Using rigid-ion Morse as implemented in LAMMPS 22 Jul 2025, we computed the longitudinal speed of sound, transverse speed of sound and minimum optical phonon frequency of 6 crystals that contain oxygen. The table below summarizes these values. The column for mean atomic mass is derived from each formula and does not depend on the calculations.

| crystal | structure | longitudinal speed of sound (km/s) | transverse speed of sound (km/s) | mean atomic mass (u) | min. optical phonon at Γ (cm⁻¹) |
|---|---|---|---|---|---|
| Li8TiGeO8 | Amm2 | 7.572 | 3.790 | 17 | 112.4 |
| MgSiO3 | R32 | 9.271 | 4.531 | 20 | 177.8 |
| LiScO2 | R-3m | 7.510 | 3.892 | 21 | −98.0 |
| Mg2ZrSiO6 | R3 | 7.859 | 4.217 | 26 | 196.7 |
| Ca4ZnO5 | I4/m | 7.403 | 4.193 | 31 | −146.9 |
| ZrZnO3 | R3c | 7.279 | 4.097 | 41 | 120.3 |

Of all the entries, MgSiO3 reaches the highest longitudinal speed of sound, 9.271 km/s, whereas ZrZnO3 shows the lowest, 7.279 km/s. As a rule, though not without exceptions, a higher mean atomic mass goes along with a lower longitudinal speed of sound in this set. The trend does not hold for MgSiO3 and Li8TiGeO8. Although the mean atomic mass of MgSiO3, 20 u, is higher than that of Li8TiGeO8, 17 u, its longitudinal speed of sound is higher, at 9.271 km/s against 7.572 km/s. The phonon frequencies are tabulated with imaginary modes given as negative numbers, so any negative value signals that the structure is unstable as it stands.